## Electron affinity, band gap and mean nearest-neighbour distance: values for films that contain aluminium

This table collects calculated electron affinity, band gap and mean nearest-neighbour distance for 9 films that contain aluminium. All values come from WC calculations carried out in SIESTA 5.4.2.

\begin{tabular}{lrrrrr}
\hline
crystal & crystal structure & film & electron affinity (eV) & band gap (eV) & mean nearest-neighbour distance (Å) \\
\hline
ScAlInN3(100) & – & 10 Å, Sc at the surface & 1.5 & 1.6 & 1.972 \\
Y3AlO6(0001) & – & 10 Å, Al at the surface & 2.3 & 4.1 & 2.050 \\
LiAlO2(001) & P4\_12\_12 & 4.7 Å & 2.6 & 3.4 & 1.755 \\
AlInSbN3(100) & – & 10 Å, Sb at the surface & 3.0 & 1.9 & 1.984 \\
AlInSbN(11-20) & P3m1 & 3.9 Å & 3.5 & 1.5 & 2.084 \\
AlInAs2(11-20) & R3m & 8.4 Å & 3.9 & 1.2 & 2.508 \\
AlIn2N3(100) & – & 10 Å, In at the surface & 4.3 & 0.9 & 1.979 \\
Al3As2P(010) & Imm2 & 17.9 Å & 4.4 & 0.9 & 2.408 \\
AlGaInN3(100) & – & 10 Å, Ga at the surface & 4.5 & 1.1 & 1.946 \\
\hline
\end{tabular}

- On the whole, the band gap is smaller where the electron affinity is larger.
- Compared with ScAlInN3(100), LiAlO2(001) has the larger electron affinity (2.6 eV against 1.5 eV) and yet the larger band gap (3.4 eV against 1.6 eV).
- Among the entries, 6 crystals contain indium. Their mean band gap is 1.4 eV, while that of the others is 2.8 eV.